### Young's modulus and elastic constant C13 of crystals of space group I-4, calculated values

Calculated Young's modulus and elastic constant C13 of 14 crystals of space group I-4 are collected in the table. All values were obtained with SevenNet-l3i5 in SevenNet.

| crystal | Young's modulus (GPa) | C13 (GPa) |
|---|---|---|
| LiSiBSe4 | 43.86 | 25 |
| ZnIn2S4 | 43.05 | 26 |
| ZnHg4Te4Se | 35.89 | 32 |
| LiSiBS4 | 62.35 | 36 |
| AlInCu2Te4 | 50.46 | 38 |
| GeCO4 | 91.01 | 47 |
| MgBeGe2As4 | 52.98 | 48 |
| ZnCu2GeSe4 | 55.95 | 50 |
| MgZnSiGeP4 | 76.66 | 58 |
| GaTlCu2S4 | 58.03 | 59 |
| SiGePb2O8 | 73.65 | 77 |
| Zn4SiGeO8 | 112.80 | 107 |
| Si4GeC5 | 311.42 | 146 |
| HfSi4C5 | 235.89 | 154 |

Values of the Young's modulus lie between 35.89 GPa, for ZnHg4Te4Se, and 311.42 GPa, for Si4GeC5. The Young's modulus mostly increases together with the elastic constant C13. The trend does not hold for GaTlCu2S4 and GeCO4. Although the elastic constant C13 of GaTlCu2S4 is higher (59 GPa compared with 47 GPa), its Young's modulus is lower, at 58.03 GPa against 91.01 GPa. A second exception is found for MgBeGe2As4 and LiSiBS4. MgBeGe2As4 has the higher elastic constant C13 of the two (48 GPa against 36 GPa), yet its Young's modulus is lower than that of LiSiBS4 (52.98 GPa against 62.35 GPa). Averaged over the 3 crystals that contain carbon, the Young's modulus is 212.77 GPa, against 60.52 GPa for the other crystals. Whether each of these crystals can be synthesised is not established by such calculations. Some of them exist only on paper.